The table below lists the effective hole mass, effective electron mass and band gap of 11 crystals that contain aluminium, which we calculate with PBEsol in VASP. All structures come from a prior relaxation with PBE. The mean atomic mass needs no calculation, since the formula fixes it.

```
crystal,hole mass (mₑ),electron mass (mₑ),band gap (eV),mean atomic mass (u)
Y2ScAlN4 (P-42m),1.268,0.331,0.830,38
Al2GeSnO6 (R3),1.843,0.662,1.029,34
AlInO3 (R-3c),1.673,0.257,1.932,38
YAl2InO6 (R32),0.726,0.329,2.172,35
Y2ScAlO6 (Fm-3m),0.819,0.491,2.528,35
LaAl2BiO6 (P4_2/mcm),1.164,0.459,2.679,50
Al4N3F3 (C2),1.925,0.338,2.770,21
La2ScAlO6 (P4/mmm),0.754,0.592,2.825,45
LaYAl2O6 (P4/mmm),1.314,0.502,3.029,38
BeAlGaO4 (P2_1/m),2.574,0.404,3.260,24
BeAl2O4 (P2_1/m),2.295,0.426,4.221,18
```

The table places BeAlGaO4 at one end of the effective hole mass range, with 2.574 mₑ, and YAl2InO6 at the other, with 0.726 mₑ. As a rule, where the effective hole mass is larger, the mean atomic mass is lower. The tendency does not hold for LaAl2BiO6 and YAl2InO6. With 1.164 mₑ against 0.726 mₑ, LaAl2BiO6 has the larger effective hole mass, yet its mean atomic mass (50 u) is higher than that of YAl2InO6 (35 u).